For 10 crystals that contain caesium, the effective electron mass and band gap were calculated with r2SCAN using Quantum ESPRESSO 7.5 and are given below. Prior relaxation of the structures used PBE. Mean atomic masses follow from the composition and are not outputs of the calculations.

```
crystal               electron mass (mₑ)  mean atomic mass (u)  band gap (eV)
Cs3Rb2KBr3Cl3 (Cmm2)                0.35                  79.6           4.83
CsAu3O2 (P-3m1)                     1.33                 126.0           2.20
CsH (CsCl type)                     0.39                  67.0           3.10
Cs2IBr (P4/mmm)                     0.32                 118.2           4.28
CsRbCl2 (P4/mmm)                    0.37                  72.3           5.53
Cs2PdCl6 (Fm-3m)                    1.14                  65.0           1.64
CsAg3O2 (P-3m1)                     1.16                  81.4           1.58
CsLi3O2 (P-3m1)                     0.50                  31.0           2.44
Cs2O (R-3m)                         0.42                  93.9           0.76
Cs3BrCl2 (P-6m2)                    0.42                  91.6           4.83
```

Crystals with a larger band gap tend to have a smaller effective electron mass. CsAu3O2 departs from this trend: its band gap of 2.20 eV exceeds the 0.76 eV of Cs2O, yet its effective electron mass of 1.33 mₑ is larger than the 0.42 mₑ of Cs2O. A mean effective electron mass of 0.36 mₑ is found for the 3 crystals that contain bromine, against 0.76 mₑ for all others.